Calculated effective hole mass and formation energy of crystals that contain zirconium

Calculations with r2SCAN in VASP provide the effective hole mass and formation energy of 9 crystals that contain zirconium, which are set out in the table below. The mean atomic mass requires no calculation, since it is fixed by the chemical formula alone.

```
crystal               mean atomic mass (u)  hole mass (mₑ)  formation energy (eV/atom)
PbZrO3 (Amm2)                         69.3            0.61                      -2.759
ZrHf3Sn4S16 (P2/m)                    67.3            0.74                      -1.098
ZrSnS4 (Imma)                         56.4            0.73                      -1.085
LaZrNO2 (I2_12_12_1)                  55.2            1.26                      -3.118
ZrHf2SiO8 (Pm)                        50.4            2.04                      -3.490
Zr3HfO8 (R-3m)                        48.3            0.71                      -3.772
ZrGeO4 (Pmmn)                         38.0            1.66                      -2.546
ZrTiO4 (Pmmm)                         33.8            2.21                      -3.486
ZrTi3O8 (Pmmm)                        30.2            2.20                      -3.411
```

The largest effective hole mass in the table is found for ZrTiO4, namely 2.21 mₑ, and the smallest for PbZrO3, namely 0.61 mₑ. As a rough tendency, rather than a strict rule, the mean atomic mass is lower for those crystals whose effective hole mass is larger. ZrHf3Sn4S16 runs against this tendency: its effective hole mass of 0.74 mₑ is larger than that of Zr3HfO8 (0.71 mₑ), yet its mean atomic mass, 67.3 u, is higher than the 48.3 u found for Zr3HfO8.